Computed lattice parameter a, density and minimum direct gap for a set of crystals with the zinc-blende structure

The table below lists the lattice parameter a, density and minimum direct gap of 8 crystals with the zinc-blende structure, calculated with rSCAN in VASP.

```
crystal  a (Å)  density (g/cm³)  minimum direct gap (eV)
SiC       4.35              3.2                     5.09
AlP       5.47              2.4                     3.90
MgSe      5.93              3.3                     3.29
MgTe      6.46              3.7                     3.01
AlSb      6.18              4.2                     1.95
ZnTe      6.12              5.6                     1.75
TiC       4.71              3.8                     0.68
TiGe      5.82              4.1                     0.45
```

The minimum direct gap ranges from 0.45 eV for TiGe to 5.09 eV for SiC. On the whole, a higher density is accompanied by a smaller minimum direct gap. An exception is AlSb. Its density (4.2 g/cm³) is higher than that of TiC (3.8 g/cm³), yet its minimum direct gap, 1.95 eV, is larger than the 0.68 eV of TiC.